Calculated minimum direct gaps of crystals that contain mercury

Using MS2 as implemented in GPAW, the minimum direct gaps were calculated for 13 crystals that contain mercury. The results are shown below. The structures were not relaxed with the same method: that step was done earlier with r2SCAN. The mean atomic mass is not a result of the calculations. It follows directly from the chemical formula.

| crystal | structure | mean atomic mass (u) | minimum direct gap (eV) |
|---|---|---|---|
| K4HgP2 | R-3m | 60 | 1.38 |
| HgTe | P3_221 | 164 | 0.96 |
| Na4HgP2 | R-3m | 51 | 1.50 |
| Li2HgI4 | I-4 | 103 | 2.53 |
| Mg5Hg3SeS7 | P3m1 | 64 | 0.90 |
| MgHgO2 | R-3m | 64 | 2.53 |
| Na2HgI4 | I-4 | 108 | 2.70 |
| Cd5Hg3SeS7 | P3m1 | 92 | 0.40 |
| AlHgAsSe | R3m | 95 | 0.68 |
| Cs4HgP2 | R-3m | 113 | 1.41 |
| CaHgO2 | R-3m | 68 | 3.10 |
| MgHgSe2 | P3m1 | 96 | 0.61 |
| Zn5Hg3SeS7 | P3m1 | 77 | 0.56 |

The mean atomic mass does not follow the minimum direct gap in any clear way for these crystals. The minimum direct gap ranges from 0.40 eV for Cd5Hg3SeS7 up to 3.10 eV for CaHgO2. Splitting the table helps: the 5 crystals that contain selenium average 0.63 eV in minimum direct gap, while the others average 2.01 eV.